### Summary of density of states near the Fermi level, change in volume per atom and distance to the site's neighbours across point defects in crystals that contain copper

I've put the density of states near the Fermi level, change in volume per atom and distance to the site's neighbours of 15 point defects in crystals that contain copper into the table below. The figures come from PBEsol calculations run in VASP 6.6.1.

\begin{tabular}{lrrrrr}
\hline
crystal & crystal structure & defect & DOS within 0.4 eV of the Fermi level (states/eV per atom) & change in volume (\%) & mean distance to neighbours (Å) \\
\hline
SrCuH3 & cubic perovskite & Cd-doped, cell of 40 atoms & 0.06 & 4.1 & 2.0710 \\
SrCu2Sb2 & Cmme & Zn-doped, cell of 30 atoms & 0.24 & 0.6 & 2.7070 \\
Cu3Ag3Sn2 & Pm & 8.33\% Cd & 0.26 & 1.0 & 2.9355 \\
Al2CuS2O2 & Imma & Cl-doped, cell of 28 atoms & 0.26 & 0.0 & 2.5095 \\
Cu2Sb & P4/nmm & Pb-doped, cell of 24 atoms & 0.29 & 0.8 & 2.8095 \\
BaCuP & P6\_3/mmc & Ge-doped, cell of 24 atoms & 0.30 & 1.4 & 2.4579 \\
Cu4Ag3Pt & Pmm2 & 6.25\% Pd & 0.30 & 0.8 & 2.6926 \\
Al3CoCu & P3m1 & Au-doped, cell of 30 atoms & 0.31 & 1.6 & 2.6455 \\
Al2CuRh & P4/mmm & Zn-doped, cell of 32 atoms & 0.32 & -0.1 & 2.5922 \\
Al2Cu & Cmcm & Hg-doped, cell of 36 atoms & 0.32 & 1.1 & 2.8026 \\
Cu2NF & P-4m2 & C-doped, cell of 32 atoms & 0.34 & -0.3 & 1.8735 \\
Al4Cu & I4/mmm & 25\% Ge & 0.39 & 3.2 & 2.8091 \\
Al4CuIr & I422 & Zn-doped, cell of 24 atoms & 0.41 & -0.1 & 2.9495 \\
CoCu & R-3m & 6.25\% Al & 0.95 & 0.7 & 2.5189 \\
Ti2AlCu & P4/mmm & 12.5\% Pb & 1.00 & 1.7 & 2.8756 \\
\hline
\end{tabular}

The distance to the site's neighbours is largest for Zn-doped Al4CuIr, at 2.9495 Å, and smallest for C-doped Cu2NF, at 1.8735 Å. I can't see any clear relation between density of states near the Fermi level and distance to the site's neighbours in this table.